# Crystals of space group Cmmm: minimum optical phonon frequency and mean nearest-neighbour distance

This table covers 7 crystals of space group Cmmm. Their minimum optical phonon frequency and mean nearest-neighbour distance were calculated in VASP at the PBEsol level.

```
crystal	min. optical phonon at Γ (cm⁻¹)	mean nearest-neighbour distance (Å)
SiGeO4	182	1.8093
Zr3SiO8	-60	1.9241
CrSnO4	121	1.9341
PtRuO4	66	1.9533
MnNiF4	66	2.0175
Al4Ni3Pt	99	2.5036
Nb3Cu	89	2.6886
```

The largest mean nearest-neighbour distance in the table belongs to Nb3Cu (2.6886 Å), the smallest to SiGeO4 (1.8093 Å). No clear link between mean nearest-neighbour distance and minimum optical phonon frequency appears in these data. With almost equal mean nearest-neighbour distances, 1.9241 Å for Zr3SiO8 and 1.9533 Å for PtRuO4, the two still differ clearly in minimum optical phonon frequency: -60 cm⁻¹ against 66 cm⁻¹. For the phonon table, negative values indicate imaginary frequencies, which tell us the structure is not stable in this arrangement.